This data set holds 17 crystals of space group P-43m with their formation energy, minimum optical phonon frequency, maximum zone-centre phonon frequency without LO shift and band gap, all calculated with PBEsol using VASP.

```
crystal      formation energy (eV/atom)  min. optical phonon at Γ (cm⁻¹)  max. phonon at Γ, no LO shift (cm⁻¹)  band gap (eV)
Hg4TeSe3                         −0.178                             13.4                                162.43            0.0
In4Sb3As                         −0.092                             38.4                                191.93            0.0
Zn3CdSe4                         −0.627                             49.8                                209.95            1.0
Hf4PdPt3Ge4                      −0.944                             97.1                                212.77            0.9
Hg4Se3S                          −0.190                             19.3                                234.48            0.0
AlGa3Bi4                          0.069                             29.8                                275.05            0.0
Cd4SeS3                          −0.600                             48.9                                277.28            0.8
In4BiP3                          −0.072                             45.0                                286.82            0.0
Tl4SnS4                          −0.288                             10.7                                322.27            1.0
Si3Bi4                            0.305                             36.9                                324.88            0.0
K4TiSe4                          −1.165                             34.5                                334.80            2.1
TiSi3Ge4                          0.240                             65.1                                359.62            0.2
Rb4MoS4                          −0.857                             33.5                                366.57            0.2
Al4As3P                          −0.465                             94.2                                394.91            1.2
Ga4Sb3N                           0.044                             42.4                                409.61            0.0
K4SnO4                           −1.361                             27.5                                592.48            2.6
ZrHf3O8                          −3.607                           −122.3                                720.04            4.2
```

Si3Bi4 came out with the highest formation energy (0.305 eV/atom), while ZrHf3O8 had the lowest (−3.607 eV/atom). A larger band gap tended to go with a lower formation energy in this table. Not every pair followed it. TiSi3Ge4 had a larger band gap than Hg4TeSe3 (0.2 eV against 0.0 eV), but a formation energy of 0.240 eV/atom, which was higher than the −0.178 eV/atom of Hg4TeSe3. Of the crystals in the table, 3 contain bismuth. Their mean formation energy was 0.101 eV/atom, against −0.721 eV/atom for the others. The table recorded imaginary phonon frequencies as negative values. Their presence meant that the structure, in this form, was not stable.